Table of volume per atom, band gap, density and formation energy, crystals that contain antimony

The table lists volume per atom, band gap, density and formation energy for 13 crystals that contain antimony, calculated with LAK in VASP 6.6.1.

| crystal | structure | volume per atom (Å³) | band gap (eV) | density (g/cm³) | formation energy (eV/atom) |
|---|---|---|---|---|---|
| TlSbO3 | R-3 | 18.65 | 3.2 | 6.7 | −1.5822 |
| SnPbBiSbCl2O4 | Cm | 19.90 | 2.3 | 6.6 | −1.5542 |
| SbO2 | rutile | 13.72 | 0.0 | 6.2 | −1.3530 |
| Sr2CaSbN | P4/mmm | 26.98 | 0.4 | 4.3 | −1.0453 |
| Sr3SbN | Pm-3m | 28.69 | 0.5 | 4.6 | −1.0200 |
| Al3SbAs2 | C222 | 25.81 | 1.6 | 3.8 | −0.4359 |
| MnPdSb | I-4m2 | 21.32 | 0.0 | 7.3 | −0.3975 |
| Ga3SbAsP | P3m1 | 25.13 | 0.0 | 4.8 | −0.3800 |
| InSb | wurtzite | 37.64 | 0.0 | 5.2 | −0.3286 |
| PtSb | P6_3/mmc | 25.89 | 0.0 | 10.2 | −0.3152 |
| Ga3SbPN | P3m1 | 20.76 | 0.0 | 5.0 | −0.0945 |
| AlSb2As3 | I-4m2 | 30.14 | 0.0 | 4.5 | 0.0838 |
| InBSb2 | R3m | 27.82 | 0.0 | 5.5 | 0.3450 |

Band gap and formation energy tend to move in opposite directions: where band gap is larger, formation energy is usually lower. Compare Al3SbAs2 and SbO2: band gap is 1.6 eV and 0.0 eV, formation energy is −0.4359 eV/atom and −1.3530 eV/atom. So Al3SbAs2 has the larger band gap but the higher formation energy. Formation energy ranges from −1.5822 eV/atom for TlSbO3 to 0.3450 eV/atom for InBSb2. Mean formation energy: −1.4965 eV/atom for the 3 crystals that contain oxygen, −0.3588 eV/atom for the rest.